Density and mean nearest-neighbour distance of crystals of three elements

The following table holds calculated density and mean nearest-neighbour distance for 11 crystals of three elements. GPAW was used with PBEsol for all of them.

```
crystal    structure  density (g/cm³)  mean nearest-neighbour distance (Å)
K6ZnS4        P6_3mc             2.32                               2.7879
Rb2K3Cl5        C2/m             2.84                               3.2344
BaTiS3          P4mm             4.30                               2.5366
Mg3Cd3As4      P-42m             4.87                               2.6829
MgGaIn         I-4m2             4.88                               2.8504
CsAuBr3       I4/mmm             5.73                               2.7613
Ta3NbAl12      Im-3m             6.35                               2.8064
TiTaSi4         Amm2             6.60                               2.5065
Ge5PbC2         P3m1             7.03                               2.2412
BaRh2B2       I4/mmm             7.08                               2.3625
IrWO5           Amm2             8.38                               1.8849
```

Crystals with a higher density mostly have a smaller mean nearest-neighbour distance. Not every pair follows the trend. For Ta3NbAl12, the density is 6.35 g/cm³ and the mean nearest-neighbour distance is 2.8064 Å. For BaTiS3, they are 4.30 g/cm³ and 2.5366 Å. So Ta3NbAl12 has the higher density but the larger mean nearest-neighbour distance. The highest density in the table belongs to IrWO5, at 8.38 g/cm³. The lowest belongs to K6ZnS4, at 2.32 g/cm³.